## Elastic constant C12 and shear modulus of crystals of two elements

Given below are elastic constant C12 and shear modulus of 13 crystals of two elements, as calculated with PBEsol using the unnamed plane-wave code.

```
crystal    structure  C12 (GPa)  shear modulus (GPa)
NiRu2          P-62m     217.22                  138
AuPb       NiAs type      67.39                   18
WN          wurtzite     255.82                   75
VAu3          P4/mmm     137.18                   44
Sc2N        I4_1/amd      66.23                   79
ThB12          Fm-3m     119.30                  213
TaC      zinc blende     187.43                   84
Ta8W          I4/mmm     170.32                   79
Mn3Ge          Pm-3n     175.47                   84
Ta3Pd          Pm-3n     120.98                   93
TiB         I4_1/amd      97.99                  200
TiAl       NiAs type      98.36                   45
AlN      zinc blende     157.44                  119
```

At 255.82 GPa, the elastic constant C12 of WN is the highest in the table. The lowest is that of Sc2N, at 66.23 GPa. The shear modulus and the elastic constant C12 vary independently of each other in this set, as far as can be seen.